Calculated density of states at the Fermi level and elastic constant C44 of crystals that contain selenium

Using VASP and PBE+D3(BJ), we obtained the density of states at the Fermi level and elastic constant C44 of 8 crystals that contain selenium, listed in the table that follows.

\begin{tabular}{lrrr}
\hline
crystal & structure & DOS at the Fermi level (states/eV per atom) & C44 (GPa) \\
\hline
GaSe & P6\_3/mmc & 0.36 & 9.61 \\
TiSeS & P-3m1 & 0.28 & 21.79 \\
SnSeS & P-3m1 & 0.43 & 11.17 \\
Ti2Te3Se & P3m1 & 0.41 & 7.97 \\
TiSnSe4 & P-3m1 & 0.19 & 10.83 \\
PtSeS & P3m1 & 0.14 & 49.59 \\
PtSe2 & CdI2 type & 0.26 & 45.07 \\
NbSeS & P6\_3mc & 0.99 & 5.38 \\
\hline
\end{tabular}

As a rule, though not a strict one, the elastic constant C44 decreases as the density of states at the Fermi level increases. One exception is given by TiSeS and TiSnSe4: the density of states at the Fermi level is higher for TiSeS (0.28 states/eV per atom) than for TiSnSe4 (0.19 states/eV per atom), while the elastic constant C44 is higher for TiSeS (21.79 GPa) than for TiSnSe4 (10.83 GPa). Another case runs against the tendency as well. Although the density of states at the Fermi level of SnSeS (0.43 states/eV per atom) is higher than that of GaSe (0.36 states/eV per atom), the elastic constant C44 of SnSeS is higher than that of GaSe, with 11.17 GPa against 9.61 GPa.